## The change in volume per atom and substitution energy of arsenic-doped crystals

The table below listed the change in volume per atom and substitution energy of 8 arsenic-doped crystals, all calculated with PBEsol in CP2K.

| crystal | crystal structure | defect | change in volume (%) | substitution energy (eV) |
|---|---|---|---|---|
| Si2Ge3Sn | P3m1 | As-doped, cell of 24 atoms | 0.39 | 0.48 |
| Si5C | P-6m2 | As-doped, cell of 36 atoms | 0.70 | 0.37 |
| Se | C2 | As-doped, +2% biaxial strain in the (11-20) plane, cell of 24 atoms | 0.22 | 0.27 |
| Si7Ge | P-42m | As-doped, −2.25% biaxial strain in the (001) plane, cell of 32 atoms | 0.11 | 0.22 |
| Ba3ZnN2O | P4/mmm | As-doped, cell of 28 atoms | 4.89 | 0.18 |
| Bi | R-3m | As-doped, cell of 32 atoms | -1.16 | 0.17 |
| InCdSbTe | R3m | As-doped, cell of 28 atoms | -1.55 | -0.13 |
| SrLi2HfGe2 | P-62m | As-doped, cell of 36 atoms | 0.08 | -0.79 |

Of all entries, As-doped Ba3ZnN2O had the largest change in volume per atom (4.89 %) and As-doped InCdSbTe the smallest change in volume per atom (-1.55 %). On the whole, the substitution energy was higher where the change in volume per atom was larger. One exception was As-doped Ba3ZnN2O. Its change in volume per atom of 4.89 % was larger than the 0.39 % of As-doped Si2Ge3Sn, but its substitution energy of 0.18 eV was lower than the 0.48 eV of As-doped Si2Ge3Sn.

The defects were neutral, and their energies were for atoms exchanged with the pure elements.